Crystals that contain aluminium compared by Fermi velocity and density

The table lists the Fermi velocity and density of 7 crystals that contain aluminium, calculated with PBE in ABINIT.

| crystal | structure | mean Fermi velocity (×10⁵ m/s) | density (g/cm³) |
|---|---|---|---|
| AlCo | NiAs type | 3.429 | 5.78 |
| Al2Rh | P4/mmm | 7.180 | 5.11 |
| NbAlRu2 | P4/mmm | 4.390 | 9.03 |
| TiAlWC | R3m | 3.262 | 8.18 |
| AlInAu | half-Heusler | 11.662 | 8.69 |
| AlCo | WC type | 4.536 | 5.81 |
| AlAgTe2 | P-3m1 | 4.810 | 6.36 |

NbAlRu2 has the highest density in the table (9.03 g/cm³). The lowest density is found for Al2Rh (5.11 g/cm³). Sorted by Fermi velocity, the crystals show no systematic order in density.